### Crystals of space group I-4m2 that contain oxygen: calculated density, longitudinal speed of sound and shear modulus

For 15 crystals of space group I-4m2 that contain oxygen, the table gives the density, longitudinal speed of sound and shear modulus as we calculate them with SevenNet-l3i5, using SevenNet 0.13.0.

| crystal | density (g/cm³) | longitudinal speed of sound (km/s) | shear modulus (GPa) |
|---|---|---|---|
| Y2AsPO8 | 4.378 | 6.73 | 53.0 |
| ZrHfSiGeO8 | 5.951 | 7.31 | 86.8 |
| ScTaSi2O8 | 5.328 | 8.26 | 99.9 |
| LaTa2CuO7 | 7.485 | 4.99 | 54.1 |
| YTaSi2O8 | 5.549 | 7.66 | 89.6 |
| TaVO4 | 6.411 | 5.69 | 46.1 |
| NbAlO4 | 4.272 | 7.61 | 57.7 |
| HfSi2SnO8 | 6.058 | 7.29 | 90.7 |
| TiSi2SnO8 | 4.641 | 8.37 | 81.5 |
| Sc2AsPO8 | 3.918 | 7.81 | 68.5 |
| LaTaGe2O8 | 6.328 | 6.16 | 58.4 |
| Hf2SiSnO8 | 7.171 | 6.31 | 67.8 |
| LaTaSi2O8 | 5.795 | 6.61 | 61.4 |
| BaSrCu4O4 | 5.600 | 4.23 | 23.2 |
| ZrSi2SnO8 | 4.879 | 7.95 | 85.7 |

ScTaSi2O8 has the highest shear modulus in the table, 99.9 GPa, and BaSrCu4O4 has the lowest shear modulus, 23.2 GPa. The longitudinal speed of sound tends to rise with the shear modulus: where the shear modulus is higher, the longitudinal speed of sound is mostly higher too. HfSi2SnO8 and TiSi2SnO8 go against this tendency. The shear modulus of HfSi2SnO8 is higher (90.7 GPa against 81.5 GPa), yet its longitudinal speed of sound is lower (7.29 km/s against 8.37 km/s).